Table: effective hole mass, mean nearest-neighbour distance and elastic constant C44 of crystals of three elements

The 9 crystals of three elements in the following table were each treated with vdW-DF-C09 in SIESTA 5.4.2, and the table shows the calculated effective hole mass, mean nearest-neighbour distance and elastic constant C44.

| crystal | hole mass (mₑ) | mean nearest-neighbour distance (Å) | C44 (GPa) |
|---|---|---|---|
| RbTlH2 (P4/mmm) | 0.380 | 2.9597 | 5 |
| Cs2BrF (P4/mbm) | 0.969 | 3.0271 | 10 |
| SnPbO2 (P4/nmm) | 2.101 | 2.2925 | 20 |
| Zn2SeS (P3m1) | 0.381 | 2.3483 | 24 |
| Ca2SO (P4/mmm) | 0.664 | 2.6441 | 45 |
| Sr2SiO4 (I4/mmm) | 1.134 | 2.0296 | 74 |
| HfPtSi (half-Heusler) | 0.454 | 2.6237 | 87 |
| LuGaO3 (cubic perovskite) | 0.768 | 2.0521 | 97 |
| YGaO3 (cubic perovskite) | 0.768 | 2.0632 | 102 |

On the whole, the mean nearest-neighbour distance is smaller where the elastic constant C44 is higher. Compare Ca2SO with SnPbO2: Ca2SO has the higher elastic constant C44 (45 GPa against 20 GPa) but the larger mean nearest-neighbour distance (2.6441 Å against 2.2925 Å).

YGaO3 likewise does not follow the trend when set against Sr2SiO4. Its elastic constant C44 is higher (102 GPa versus 74 GPa), whereas its mean nearest-neighbour distance is larger (2.0632 Å versus 2.0296 Å). The 5 crystals that contain oxygen have a mean elastic constant C44 of 68 GPa, compared with 32 GPa for the others.